Calculated maximum zone-centre phonon frequency without LO shift, Poisson's ratio, Young's modulus and transverse speed of sound of crystals of space group C2/m that contain carbon

The table lists the maximum zone-centre phonon frequency without LO shift, Poisson's ratio, Young's modulus and transverse speed of sound of 7 crystals of space group C2/m that contain carbon, calculated with PBEsol in the unnamed plane-wave code. Some of these crystals exist only on paper, and calculations of this type do not tell whether all of them can be made.

<table>
<tr><th>crystal</th><th>max. phonon at Γ, no LO shift (cm⁻¹)</th><th>Poisson's ratio</th><th>Young's modulus (GPa)</th><th>transverse speed of sound (km/s)</th></tr>
<tr><td>Hf2TiNbC4</td><td>715.50</td><td>0.20</td><td>487.55</td><td>4.508</td></tr>
<tr><td>HfTa2NbC4</td><td>689.48</td><td>0.22</td><td>535.38</td><td>4.183</td></tr>
<tr><td>ZrTa4C5</td><td>652.27</td><td>0.22</td><td>547.07</td><td>4.171</td></tr>
<tr><td>Ta6C5</td><td>732.08</td><td>0.23</td><td>462.13</td><td>3.574</td></tr>
<tr><td>Hf2V2CN3</td><td>734.48</td><td>0.26</td><td>397.53</td><td>3.895</td></tr>
<tr><td>Mo6C5</td><td>767.94</td><td>0.26</td><td>320.85</td><td>3.830</td></tr>
<tr><td>Mg2ZnC3N6</td><td>2095.68</td><td>0.38</td><td>76.17</td><td>3.021</td></tr>
</table>

The highest maximum zone-centre phonon frequency without LO shift in the table belongs to Mg2ZnC3N6, at 2095.68 cm⁻¹. The lowest maximum zone-centre phonon frequency without LO shift belongs to ZrTa4C5, at 652.27 cm⁻¹. For all crystals listed, the order of the maximum zone-centre phonon frequency without LO shift runs exactly opposite to the order of the Young's modulus.